Results for crystals of three elements: formation energies

For 6 crystals of three elements, formation energies were calculated with PBEsol using GPAW 26.7.0. The results are given below. Mean atomic mass is given for reference and is fixed by the formula of each crystal.

| crystal | structure | mean atomic mass (u) | formation energy (eV/atom) |
|---|---|---|---|
| MgHgSb | half-Heusler | 115.55 | -0.0315 |
| LiSc2Rh | Heusler | 49.94 | -0.5320 |
| In4SbAs3 | Pc | 100.73 | -0.1617 |
| Cu3Ag2Au | Fmm2 | 100.56 | 0.2573 |
| Zn6SeS5 | P-4m2 | 52.63 | -0.7975 |
| TaSbS5 | Amm2 | 66.14 | -0.2515 |

Of all entries, Cu3Ag2Au shows the highest formation energy (0.2573 eV/atom) and Zn6SeS5 the lowest (-0.7975 eV/atom). The data show a tendency for mean atomic mass to increase with formation energy: entries with a higher formation energy mostly have a higher mean atomic mass. Compared with Zn6SeS5, LiSc2Rh has a higher formation energy (-0.5320 eV/atom against -0.7975 eV/atom) but a lower mean atomic mass (49.94 u against 52.63 u), contrary to the tendency.